Table of mean nearest-neighbour distance and entropy at 298 K for crystals of space group P-6m2

Listed here are 11 crystals of space group P-6m2 with their mean nearest-neighbour distance and entropy at 298 K, calculated at the PBEsol level using VASP. The mean atomic mass follows directly from the formula and does not depend on the calculations.

| crystal | mean nearest-neighbour distance (Å) | entropy at 298 K (J/(K·mol of atoms)) | mean atomic mass (u) |
|---|---|---|---|
| BaPdAs | 2.803 | 44.10 | 106.22 |
| NiIr3 | 2.596 | 35.28 | 158.84 |
| Sc7Ti | 3.098 | 33.62 | 45.32 |
| LiMg7 | 3.113 | 30.49 | 22.13 |
| CaScGeH | 2.366 | 27.45 | 39.67 |
| Li7Mg | 3.024 | 26.98 | 9.11 |
| Al3Rh | 2.606 | 26.98 | 45.96 |
| SiGe | 2.386 | 25.89 | 50.36 |
| ZrMoC2 | 2.205 | 16.56 | 52.80 |
| TiNbC2 | 2.097 | 14.90 | 41.20 |
| TiNbN2 | 2.144 | 14.59 | 42.20 |

Among these crystals, the entropy at 298 K reaches its maximum of 44.10 J/(K·mol of atoms) for BaPdAs and its minimum of 14.59 J/(K·mol of atoms) for TiNbN2. A higher entropy at 298 K usually goes together with a larger mean nearest-neighbour distance in this table. BaPdAs does not fit this tendency: its entropy at 298 K is higher than that of LiMg7 (44.10 J/(K·mol of atoms) against 30.49 J/(K·mol of atoms)), yet its mean nearest-neighbour distance is smaller (2.803 Å against 3.113 Å). CaScGeH and Li7Mg have nearly the same entropy at 298 K (27.45 J/(K·mol of atoms) and 26.98 J/(K·mol of atoms)), yet their mean nearest-neighbour distances differ clearly: 2.366 Å against 3.024 Å. The 3 crystals that contain titanium have a mean entropy at 298 K of 21.04 J/(K·mol of atoms), and the others one of 29.22 J/(K·mol of atoms).